# Crystals of space group Pm and their calculated mean nearest-neighbour distance and band gap

Let's start with the table. It holds the mean nearest-neighbour distance and band gap of 17 crystals of space group Pm, all computed with LDA in CP2K 2026.2.

| crystal | mean nearest-neighbour distance (Å) | band gap (eV) |
|---|---|---|
| AlGa5P6 | 2.3400 | 1.4 |
| AlGa5N6 | 1.9155 | 2.2 |
| AlGa5Sb6 | 2.6228 | 0.3 |
| Al2GaBN4 | 1.7249 | 4.0 |
| GeSnSb4Te5S3 | 2.7721 | 0.0 |
| Ga2In2BiSbAs2 | 2.5390 | 0.0 |
| MgZnO2 | 1.9563 | 1.8 |
| Si3SnPbC3 | 1.9845 | 0.0 |
| Cd2Hg2Te3Se | 2.7105 | 0.0 |
| Ge5SnN8 | 1.8255 | 2.2 |
| AlGa4In3Sb8 | 2.6581 | 0.0 |
| Ga4TeSeS2 | 2.3632 | 1.2 |
| Sn6Te2Se3S | 2.8609 | 0.0 |
| AlGa5As6 | 2.4332 | 0.6 |
| ScIn3N4 | 2.1093 | 0.8 |
| Al8Se7S | 2.4072 | 1.0 |
| Sc2Sb2Te3Se3 | 2.8190 | 0.2 |

In general, a larger band gap comes with a smaller mean nearest-neighbour distance in this table, with some exceptions. One pair that breaks the pattern is AlGa5As6 and Si3SnPbC3. The band gap of AlGa5As6 is 0.6 eV and that of Si3SnPbC3 is 0.0 eV, yet the mean nearest-neighbour distance of AlGa5As6, 2.4332 Å, is larger than the 1.9845 Å of Si3SnPbC3.